The table lists 12 sheets that contain scandium. For each crystal it gives the mean nearest-neighbour distance and minimum direct gap. All values were calculated with PBE in CP2K.

```
crystal     mean nearest-neighbour distance (Å)  minimum direct gap (eV)
LaScGeI2                                 3.0142                    0.507
ScSb3Te6                                 2.9659                    1.118
NaScI4                                   2.9434                    1.622
ScInSb2Te6                               2.9411                    0.707
ScSnSbSe4                                2.8238                    0.907
ScInSb2Se6                               2.7311                    1.125
ScGe2SbS5                                2.6550                    0.924
ScInSe3                                  2.6151                    0.714
ScInSb2S6                                2.5768                    1.431
Sc2ZnSe4                                 2.5590                    1.232
ScAlO3                                   1.9150                    2.244
ScBCO                                    1.8330                    0.434
```

ScAlO3 has the largest minimum direct gap in the table, at 2.244 eV. ScBCO has the smallest, at 0.434 eV. The minimum direct gap and the mean nearest-neighbour distance seem unrelated in this set.